**Table of maximum shift of a host atom and outward shift of the neighbours for point defects in crystals that contain titanium**

For 18 point defects in crystals that contain titanium I give here the maximum shift of a host atom and outward shift of the neighbours. The values come from my own calculations with PET-OMat-S, run in UPET.

```
crystal     crystal structure                                                                               defect  max. shift of a host atom (Å)  mean outward shift of neighbours (Å)
Ti3CN2                  P-3m1                                                    N-on-C antisite, cell of 24 atoms                          0.011                                  0.01
HfTi2CN2                 P3m1                                                    N-on-C antisite, cell of 24 atoms                          0.025                                  0.01
Ti3NbAl2C2               P3m1                                    Nb-on-Ti antisite (site 3 of 3), cell of 32 atoms                          0.038                                  0.01
Ti2AlCu                  Cmmm                                                  Ti-on-Al antisite, cell of 32 atoms                          0.038                                  0.01
Ti3NbSi4                 Pmmm  Si vacancy (site 2 of 2), −1.2% biaxial strain in the (001) plane, cell of 31 atoms                          0.061                                 −0.02
TiPtSi                  I-4m2         Pt-on-Ti antisite, −0.8% biaxial strain in the (001) plane, cell of 24 atoms                          0.078                                  0.08
HfTiS4                      –                                           Hf-on-Ti antisite, sheet, cell of 36 atoms                          0.088                                  0.08
Hf3TiC4                  R-3m                                           Hf vacancy (site 1 of 2), cell of 31 atoms                          0.102                                  0.09
BaTiO3                   Amm2                Ba vacancy, −2.4% biaxial strain in the (001) plane, cell of 29 atoms                          0.140                                  0.03
SrCaTi2O6               I-42m                                            O vacancy (site 2 of 2), cell of 39 atoms                          0.146                                  0.12
NaTiO2                   R-3m                                                  Ti-on-Na antisite, cell of 28 atoms                          0.151                                 −0.06
TiIr2RuO8                Pmmm                                           Ir vacancy (site 1 of 2), cell of 23 atoms                          0.197                                  0.13
Mg2TiO4                  Imma                                           Mg vacancy (4-fold site), cell of 27 atoms                          0.216                                  0.15
TiFe2Sn               Heusler                                                         Sn vacancy, cell of 31 atoms                          0.433                                 −0.43
ZrTiSnSe6                   –                          Se vacancy (next to 2 Sn and 1 Ti), sheet, cell of 26 atoms                          0.490                                  0.16
Hf2TiGeO8                  Cm                                           Hf vacancy (site 1 of 2), cell of 35 atoms                          0.630                                  0.20
Hf2TiVO8                   Pm                                            O vacancy (site 6 of 8), cell of 23 atoms                          0.727                                  0.19
TiInF4                  P-43m                                                         Ti vacancy, cell of 23 atoms                          2.047                                  2.05
```

I see a general tendency for the outward shift of the neighbours to be larger in crystals whose maximum shift of a host atom is larger. The tendency does not hold for the Sn vacancy in TiFe2Sn and the Pt-on-Ti antisite in TiPtSi: with 0.433 Å the maximum shift of a host atom of the Sn vacancy in TiFe2Sn is larger than the 0.078 Å of the Pt-on-Ti antisite in TiPtSi, while the outward shift of the neighbours of the Sn vacancy in TiFe2Sn, −0.43 Å, is smaller than that of the Pt-on-Ti antisite in TiPtSi, 0.08 Å. The Ti-on-Na antisite in NaTiO2 and the Hf-on-Ti antisite in HfTiS4 depart from the tendency as well. Although the Ti-on-Na antisite in NaTiO2 has the larger maximum shift of a host atom of the two (0.151 Å versus 0.088 Å), its outward shift of the neighbours (−0.06 Å) is smaller than that of the Hf-on-Ti antisite in HfTiS4 (0.08 Å). No crystal here exceeds the outward shift of the neighbours of the Ti vacancy in TiInF4, which is 2.05 Å, and none falls below that of the Sn vacancy in TiFe2Sn, which is −0.43 Å.